## Ionisation energy, minimum direct gap and electron affinity of films that contain titanium

Each row gives ionisation energy, minimum direct gap and electron affinity for one of 6 films that contain titanium. The numbers were calculated with LDA, using CP2K 2026.2. All calculations start from structures relaxed with PBE.

| crystal | crystal structure | film | ionisation energy (eV) | minimum direct gap (eV) | electron affinity (eV) |
|---|---|---|---|---|---|
| Ti3Se4(0001) | P6_3/m | 5.3 Å | 4.71 | 0.172 | 4.54 |
| KLaTi2O6(100) | I-42m | 5.5 Å | 5.24 | 2.981 | 2.31 |
| TiSnS4(110) | Imma | 10.2 Å | 6.36 | 0.729 | 5.63 |
| TiO2(001) | Pnma | 9.1 Å | 6.80 | 2.526 | 4.49 |
| TiZnO3(0001) | R-3 | 18.8 Å | 6.83 | 3.038 | 3.81 |
| MgTiO3(001) | C2/m | 11.8 Å | 8.38 | 2.280 | 6.10 |

Of all entries, MgTiO3(001) has the largest electron affinity, 6.10 eV. KLaTi2O6(100) has the smallest one, 2.31 eV. In this table, the minimum direct gap tends to drop as the electron affinity rises. The tendency does not hold for MgTiO3(001) compared with Ti3Se4(0001). MgTiO3(001) has the larger electron affinity, 6.10 eV against 4.54 eV. Its minimum direct gap of 2.280 eV is still larger than the 0.172 eV of Ti3Se4(0001). The electron affinity of Ti3Se4(0001) (4.54 eV) is close to that of TiO2(001) (4.49 eV). The minimum direct gap, however, is 0.172 eV for Ti3Se4(0001) and 2.526 eV for TiO2(001).